**Computed lattice parameter a, Fermi velocity, basal-plane Drude plasma energy and density for a set of crystals of space group P4mm**

The 15 crystals of space group P4mm considered here were each calculated with r2SCAN, using the unnamed plane-wave code, and their lattice parameter a, Fermi velocity, basal-plane Drude plasma energy and density are collected in the table.

| crystal | a (Å) | mean Fermi velocity (×10⁵ m/s) | basal-plane Drude plasma energy (eV) | density (g/cm³) |
|---|---|---|---|---|
| NbAlRhW | 3.19 | 3.10 | 4.6 | 10.881 |
| IrRuSiGe | 2.90 | 5.56 | 6.1 | 12.131 |
| NbGaRhRu | 3.02 | 4.03 | 4.9 | 10.382 |
| TiCuRuW | 3.12 | 4.10 | 4.2 | 11.491 |
| TaW2Mo | 3.19 | 7.62 | 7.1 | 16.448 |
| TiAlWMo | 3.23 | 3.11 | 3.5 | 9.374 |
| TiAlCoCu | 2.81 | 3.02 | 4.4 | 6.411 |
| TaCuW2 | 3.22 | 3.84 | 3.5 | 16.538 |
| NbAlRhMo | 3.18 | 2.88 | 4.6 | 8.582 |
| TiTaAlW | 3.28 | 2.99 | 3.1 | 11.111 |
| Ti2CuRu | 3.16 | 2.76 | 3.8 | 7.511 |
| CuRuMo2 | 3.18 | 2.68 | 4.1 | 10.426 |
| Ta2CuRu | 3.21 | 4.23 | 4.1 | 14.263 |
| TiCuPtW | 3.21 | 2.24 | 3.8 | 13.769 |
| TaAlCoCu | 2.82 | 3.79 | 5.3 | 10.451 |

In the majority of cases, the crystals of higher basal-plane Drude plasma energy are those of smaller lattice parameter a. TaW2Mo and TiAlCoCu go against this tendency. TaW2Mo has the higher basal-plane Drude plasma energy of the two (7.1 eV against 4.4 eV). Yet its lattice parameter a is larger: 3.19 Å against 2.81 Å. Averaged over the 6 crystals that contain titanium, the basal-plane Drude plasma energy is 3.8 eV. The remaining crystals average 4.9 eV.